# Comparing tin-doped crystals that contain oxygen by substitution energy and maximum gap near the Fermi level

Using PBEsol in VASP, we calculated the substitution energy and maximum gap near the Fermi level of 16 tin-doped crystals that contain oxygen, and the results are collected in the table below.

| crystal | crystal structure | defect | substitution energy (eV) | max. gap near the Fermi level (eV) |
|---|---|---|---|---|
| K2BaMgP2O8 | P-3m1 | Sn-doped, cell of 42 atoms | 7.41 | 3.4 |
| YVO4 | I4_1/amd | Sn-doped, cell of 36 atoms | 6.83 | 3.0 |
| BPO4 | I-4 | Sn-doped, cell of 30 atoms | 6.14 | 4.4 |
| LiAlO2 | P4_12_12 | Sn-doped, cell of 32 atoms | 5.86 | 2.9 |
| ScZnAlO4 | R3m | Sn-doped, cell of 28 atoms | 5.63 | 2.0 |
| MgAlInO4 | R3m | Sn-doped, cell of 28 atoms | 5.17 | 1.8 |
| AlAsN2O | Cc | Sn-doped, cell of 30 atoms | 5.11 | 2.1 |
| SrTiO3 | I4/mcm | Sn-doped, cell of 40 atoms | 4.85 | 2.0 |
| SiO2 | P1 | Sn-doped, cell of 48 atoms | 4.81 | 4.3 |
| GaCuO2 | P6_3/mmc | Sn-doped, cell of 32 atoms | 2.42 | 0.4 |
| MgZnO2 | Cm | Sn-doped, cell of 24 atoms | 1.63 | 0.9 |
| MgMn2O4 | Fddd | Sn-doped, cell of 28 atoms | 1.16 | 0.3 |
| In2Ge2O7 | Fd-3m | Sn-doped, cell of 44 atoms | 1.07 | 0.9 |
| ScAlBi2O6 | R-3 | Sn-doped, cell of 40 atoms | 0.55 | 1.0 |
| MgCoGeO4 | Imma | Sn-doped, cell of 28 atoms | 0.50 | 0.7 |
| FeSbO3 | R3c | Sn-doped, cell of 30 atoms | 0.13 | 0.3 |

Of all the crystals here, Sn-doped K2BaMgP2O8 has the highest substitution energy, at 7.41 eV, and Sn-doped FeSbO3 the lowest substitution energy, at 0.13 eV. A larger maximum gap near the Fermi level tends to go with a higher substitution energy in this table.

One pair that breaks the pattern is Sn-doped SiO2 and Sn-doped ScZnAlO4. Although Sn-doped SiO2 has a larger maximum gap near the Fermi level (4.3 eV, compared with 2.0 eV for Sn-doped ScZnAlO4), its substitution energy is lower (4.81 eV, compared with 5.63 eV). The same thing happens with Sn-doped ScAlBi2O6 and Sn-doped GaCuO2, whose maximum gaps near the Fermi level are 1.0 eV and 0.4 eV respectively. Despite the larger maximum gap near the Fermi level, Sn-doped ScAlBi2O6 ends up with a substitution energy of 0.55 eV, which is lower than the 2.42 eV of Sn-doped GaCuO2. Energies are quoted for neutral defects, with the pure elements serving as the source and sink of atoms.